# Minimum direct gap, electron affinity and ionisation energy for a set of films with (110) faces that contain carbon

The table below lists the minimum direct gap, electron affinity and ionisation energy of 13 films with (110) faces that contain carbon, which we calculate with PBE in VASP.

\begin{tabular}{lrrrrr}
\hline
crystal & crystal structure & film & minimum direct gap (eV) & electron affinity (eV) & ionisation energy (eV) \\
\hline
MgCO3(110) & Pnma & 4.7 Å & 4.0 & 2.7 & 6.715 \\
SrCO3(110) & Pnma & 5.6 Å & 3.5 & 2.3 & 5.829 \\
SiC(110) & zinc blende & 10.9 Å, H-capped & 1.9 & 3.3 & 5.077 \\
SiSnC2(110) & I-42d & 8.4 Å & 0.3 & 4.7 & 5.022 \\
NaC(110) & I4\_1/acd & 9.6 Å & 3.4 & 1.5 & 4.877 \\
GeSiC2(110) & I-42d & 11.1 Å, H-capped & 2.1 & 2.7 & 4.793 \\
LaB5C(110) & P4mm & 5.9 Å & 0.5 & 4.4 & 4.698 \\
Si3GeC2(110) & C222\_1 & 9.1 Å & 0.8 & 4.1 & 4.630 \\
SnC(110) & zinc blende & 10.7 Å, H-capped & 1.5 & 3.0 & 4.532 \\
YIrC2(110) & Amm2 & 8.5 Å & 0.3 & 3.4 & 3.643 \\
TiC(110) & zinc blende & 10.0 Å & 0.5 & 3.4 & 3.620 \\
HfC(110) & zinc blende & 7.1 Å & 0.3 & 3.0 & 3.326 \\
C(110) & diamond & 16.4 Å, H-capped & 2.0 & 1.0 & 2.987 \\
\hline
\end{tabular}

The table shows a general tendency for the minimum direct gap to decrease as the electron affinity increases, although not in every case. Compared with HfC(110), Si3GeC2(110) has a larger electron affinity, 4.1 eV against 3.0 eV, but a minimum direct gap that is larger, 0.8 eV against 0.3 eV.